**Calculated Fermi velocity and net spin moment per atom of crystals of space group P4/mmm**

For 11 crystals of space group P4/mmm, the following table gives the Fermi velocity and net spin moment per atom as calculated with LDA in GPAW. The crystal structures come from an earlier relaxation with PBE.

```
crystal  mean Fermi velocity (×10⁵ m/s)  net moment per atom (μB)
CoNiB2                              3.1                     0.121
TiCu                                2.1                     0.215
MnAl2Ag                             3.8                     0.466
AlCo2Ir                             2.4                     0.533
TiCrN2                              4.2                     0.595
FeCu3                               4.3                     0.644
HfCrN2                              5.7                     0.698
ZrCrN2                              5.3                     0.707
BeFeNi2                             3.9                     0.755
Fe2CoNi                             2.3                     1.944
Fe3Co                               3.0                     2.282
```

The table shows no clear relation between the Fermi velocity and the net spin moment per atom. The series TiCrN2 4.2 ×10⁵ m/s, ZrCrN2 5.3 ×10⁵ m/s, HfCrN2 5.7 ×10⁵ m/s differs only in one element, taken from successive rows of one group, and the Fermi velocity rises throughout.